Below are the volume per atom and band gap of 13 crystals that contain oxygen, each obtained from a BLYP calculation in VASP.

| crystal | structure | volume per atom (Å³) | band gap (eV) |
|---|---|---|---|
| SiO2 | C222_1 | 16.362 | 5.431 |
| SiO2 | rutile | 8.238 | 4.814 |
| Al3GaO6 | R3 | 9.281 | 4.398 |
| MgO | R-3m | 9.803 | 4.062 |
| LaLuO3 | Pnma | 15.430 | 4.056 |
| YAlO3 | Cc | 15.624 | 3.760 |
| MgO | CsCl type | 9.495 | 2.420 |
| AlInO3 | Cc | 15.885 | 2.111 |
| PbTiO3 | cubic perovskite | 12.847 | 1.670 |
| TiGe2SnO6 | P4/mmm | 12.951 | 1.634 |
| SiO2 | fluorite | 8.233 | 1.525 |
| Mg3Zn2CdO6 | Pm | 13.320 | 1.278 |
| NbO2 | rutile | 12.332 | 0.000 |

The volume per atom and the band gap show no consistent connection here. For SiO2 (rutile) and SiO2 (fluorite) the volume per atom agrees closely (8.238 Å³, 8.233 Å³), while the band gap differs clearly (4.814 eV, 1.525 eV). SiO2 (fluorite) sits at the bottom in volume per atom with 8.233 Å³. SiO2 (C222_1) sits at the top with 16.362 Å³. Band gaps calculated with BLYP are usually smaller than measured ones.